**Values of effective hole mass, formation energy and band gap calculated for crystals that contain magnesium**

Calculations with r2SCAN, carried out in GPAW, provided the effective hole mass, formation energy and band gap of the 17 crystals that contain magnesium given in the table.

```json
[
  {"crystal": "Mg5ZnAl4N8", "structure": "P1", "hole mass (mₑ)": 1.911, "formation energy (eV/atom)": -1.029, "band gap (eV)": 3.072},
  {"crystal": "MgTi2O5", "structure": "Cmcm", "hole mass (mₑ)": 1.081, "formation energy (eV/atom)": -3.257, "band gap (eV)": 3.249},
  {"crystal": "MgZn3O4", "structure": "I-42m", "hole mass (mₑ)": 0.758, "formation energy (eV/atom)": -1.929, "band gap (eV)": 1.850},
  {"crystal": "MgZnCd2O4", "structure": "Cmc2_1", "hole mass (mₑ)": 0.667, "formation energy (eV/atom)": -1.692, "band gap (eV)": 0.997},
  {"crystal": "Mg3CdSeS3", "structure": "R3m", "hole mass (mₑ)": 0.635, "formation energy (eV/atom)": -1.410, "band gap (eV)": 2.942},
  {"crystal": "CaMg2N2", "structure": "P-3m1", "hole mass (mₑ)": 0.586, "formation energy (eV/atom)": -0.965, "band gap (eV)": 2.767},
  {"crystal": "Mg5HgTe3S3", "structure": "P3m1", "hole mass (mₑ)": 0.537, "formation energy (eV/atom)": -1.076, "band gap (eV)": 0.803},
  {"crystal": "MgZn2CdSeS3", "structure": "Cm", "hole mass (mₑ)": 0.482, "formation energy (eV/atom)": -1.067, "band gap (eV)": 2.294},
  {"crystal": "Mg2Cd2HgSe5", "structure": "C2", "hole mass (mₑ)": 0.409, "formation energy (eV/atom)": -0.942, "band gap (eV)": 1.499},
  {"crystal": "Mg3ZnCd4Te5Se3", "structure": "Pm", "hole mass (mₑ)": 0.386, "formation energy (eV/atom)": -0.830, "band gap (eV)": 1.433},
  {"crystal": "Mg3Zn3Te5S", "structure": "P3m1", "hole mass (mₑ)": 0.380, "formation energy (eV/atom)": -0.880, "band gap (eV)": 1.891},
  {"crystal": "MgCdTe2", "structure": "P3m1", "hole mass (mₑ)": 0.362, "formation energy (eV/atom)": -0.809, "band gap (eV)": 1.853},
  {"crystal": "Mg3Zn3TeS5", "structure": "P3m1", "hole mass (mₑ)": 0.332, "formation energy (eV/atom)": -1.219, "band gap (eV)": 0.997},
  {"crystal": "Mg2Cd2HgTe5", "structure": "C2", "hole mass (mₑ)": 0.294, "formation energy (eV/atom)": -0.689, "band gap (eV)": 1.545},
  {"crystal": "CaMg2Sb2", "structure": "P-3m1", "hole mass (mₑ)": 0.249, "formation energy (eV/atom)": -0.888, "band gap (eV)": 1.218},
  {"crystal": "MgHgTeSe", "structure": "Pmm2", "hole mass (mₑ)": 0.241, "formation energy (eV/atom)": -0.735, "band gap (eV)": 0.890},
  {"crystal": "CaMg2Bi2", "structure": "P-3m1", "hole mass (mₑ)": 0.155, "formation energy (eV/atom)": -0.703, "band gap (eV)": 1.120}
]
```

In general, a higher formation energy is accompanied by a smaller effective hole mass. One deviation from the trend is found when Mg5ZnAl4N8 is compared with Mg3CdSeS3: with a higher formation energy (−1.029 eV/atom against −1.410 eV/atom), Mg5ZnAl4N8 nevertheless has an effective hole mass that is larger (1.911 mₑ against 0.635 mₑ). The effective hole mass is largest for Mg5ZnAl4N8 (1.911 mₑ) and smallest for CaMg2Bi2 (0.155 mₑ).